Here we compare 8 films with (110) faces by their ionisation energy, band gap and electron affinity. Every value comes from an r2SCAN+D3(BJ) calculation in VASP. The structures come from an earlier relaxation with PBEsol.

```
crystal,crystal structure,film,ionisation energy (eV),band gap (eV),electron affinity (eV)
InN(110),zinc blende,10.6 Å,5.38,0.59,4.8
MgS(110),rock salt,5.5 Å,4.86,1.31,3.6
CaCl2(110),fluorite,11.7 Å,6.47,5.01,1.5
SiO2(110),C222_1,13.1 Å,7.24,2.60,4.6
BP(110),zinc blende,9.6 Å,5.78,0.75,5.0
CuI(110),zinc blende,10.6 Å,4.80,2.05,2.8
HgSe(110),zinc blende,6.6 Å,5.46,0.93,4.5
AlP(110),zinc blende,11.6 Å,6.02,1.57,4.5
```

- The largest electron affinity belongs to BP(110) (5.0 eV) and the smallest to CaCl2(110) (1.5 eV).
- Crystals with a larger electron affinity mostly have a smaller band gap.
- The trend does not hold for SiO2(110) and MgS(110). The electron affinity of SiO2(110) (4.6 eV) exceeds that of MgS(110) (3.6 eV), while the band gap of SiO2(110) (2.60 eV) is larger than the 1.31 eV of MgS(110).